The table lists the band gaps of 9 crystals that contain lead, calculated with TPSS in VASP. The crystal structures had previously been relaxed with r2SCAN+rVV10. The mean atomic mass needs no calculation beyond the formula itself.

| crystal | structure | band gap (eV) | mean atomic mass (u) |
|---|---|---|---|
| MgCdPb2O4 | P4mm | 1.22 | 77 |
| ZnCdPb2O4 | P4mm | 1.07 | 82 |
| PbSnS2 | Amm2 | 0.66 | 98 |
| SnPbSe2 | Amm2 | 0.53 | 121 |
| Pb2SeS | P4/nmm | 0.34 | 131 |
| SnPbTe2 | Amm2 | 0.27 | 145 |
| CdCuPb2O4 | P4mm | 0.00 | 82 |
| SiPb3C2 | P3m1 | 0.00 | 112 |
| Si4Ge2PbC3 | R3m | 0.00 | 50 |

For the 3 crystals that contain cadmium, the mean band gap is 0.76 eV. The remaining crystals give 0.30 eV. In this table the mean atomic mass and the band gap show no clear relation.